Each row is one of 12 crystals of space group Cmc2_1, with its calculated mean nearest-neighbour distance and band gap. The method was rVV10, and the program was the unnamed code.

```
crystal   mean nearest-neighbour distance (Å)  band gap (eV)
In2Te3                                 2.8760            0.0
In2S3                                  2.5247            0.8
GaInSeS2                               2.3984            0.9
GaInS3                                 2.3700            1.3
SnPbO2                                 2.1936            1.4
SnO                                    2.1835            1.3
CdSnO2                                 2.1589            0.3
GeO                                    1.9716            1.8
GaInO3                                 1.9469            1.2
AlGaO3                                 1.8546            2.8
AsNF2                                  1.7461            2.5
PNF2                                   1.5694            5.4
```

Mean nearest-neighbour distance and band gap run in opposite directions, as a rule. A larger mean nearest-neighbour distance mostly comes with a smaller band gap. One exception is GaInS3. Its mean nearest-neighbour distance is larger than that of CdSnO2, 2.3700 Å against 2.1589 Å. Yet its band gap is larger, 1.3 eV against 0.3 eV. A further exception: SnPbO2 has a larger mean nearest-neighbour distance than GaInO3 (2.1936 Å vs. 1.9469 Å), but its band gap is larger (1.4 eV vs. 1.2 eV). The mean nearest-neighbour distance ranges from 1.5694 Å for PNF2 to 2.8760 Å for In2Te3.